Using Quantum ESPRESSO at the PBE level, we have calculated the minimum direct gaps of 8 crystals that contain nitrogen. The results are collected in the table below. Prior to these calculations, all structures were relaxed using r2SCAN. The mean atomic mass requires no calculation, as it is fixed by the chemical formula.

```
crystal    structure  minimum direct gap (eV)  mean atomic mass (u)
SiGeN2O         P2_1                     3.95                  28.9
Ta3SbN4O4         Cm                     2.47                  65.4
Al2BN3        P6_3mc                     4.63                  17.8
AlN         wurtzite                     4.27                  20.5
In5BN6            R3                     0.21                  55.7
Sc2BN3        P6_3mc                     2.46                  23.8
Si3As3N       P6_3/m                     1.22                  46.1
Al5InN6           Cm                     2.71                  27.8
```

The minimum direct gap and the mean atomic mass broadly move in opposite directions: where the former is larger, the latter is usually lower. Comparing SiGeN2O with Sc2BN3 illustrates a departure from the trend. With a minimum direct gap of 3.95 eV against 2.46 eV, SiGeN2O might be expected to follow the pattern, yet its mean atomic mass of 28.9 u is higher than the 23.8 u found for Sc2BN3. Despite an almost identical minimum direct gap, at 2.47 eV for Ta3SbN4O4 and 2.46 eV for Sc2BN3, the two crystals differ markedly in mean atomic mass: 65.4 u against 23.8 u.